**Computed mean nearest-neighbour distance, surface energy and band gap for films with (11-20) faces that contain bismuth**

We ran PBEsol calculations in Quantum ESPRESSO 7.5 for 12 films with (11-20) faces that contain bismuth. The table shows the resulting mean nearest-neighbour distance, surface energy and band gap.

\begin{tabular}{lrrrrr}
\hline
crystal & crystal structure & film & mean nearest-neighbour distance (Å) & surface energy (J/m²) & band gap (eV) \\
\hline
Bi(11-20) & R-3m & 11.3 Å & 2.984 & 0.446 & 0.000 \\
Na6BiSb(11-20) & P-6m2 & 8.0 Å & 3.063 & 0.408 & 0.000 \\
MnBi(11-20) & NiAs type & 8.4 Å & 2.784 & 0.906 & 0.000 \\
In2Bi(11-20) & P6\_3/mmc & 8.1 Å & 3.134 & 0.380 & 0.000 \\
LiBiO3(11-20) & R-3c & 10.8 Å & 1.953 & 1.149 & 0.171 \\
BiP(11-20) & R3m & 10.2 Å & 2.636 & 0.577 & 0.246 \\
GaInBi2(11-20) & P3m1 & 9.2 Å & 2.772 & 0.284 & 0.493 \\
SrMg2Bi2(11-20) & P-3m1 & 9.6 Å & 2.981 & 0.578 & 0.683 \\
SrBi2O6(11-20) & P-31m & 11.2 Å & 2.123 & 1.006 & 0.773 \\
GaInBiSb(11-20) & R3m & 4.5 Å & 2.698 & 0.329 & 0.876 \\
MgTiBi2O6(11-20) & R-3 & 8.5 Å & 2.000 & 0.972 & 1.645 \\
GaBiO3(11-20) & R3c & 8.3 Å & 1.933 & 1.038 & 2.304 \\
\hline
\end{tabular}

The band gap and the mean nearest-neighbour distance mostly run against each other: a larger band gap usually means a smaller mean nearest-neighbour distance. Compare GaInBiSb(11-20) and LiBiO3(11-20). GaInBiSb(11-20) has a larger band gap (0.876 eV, against 0.171 eV for LiBiO3(11-20)), but a larger mean nearest-neighbour distance (2.698 Å, against 1.953 Å).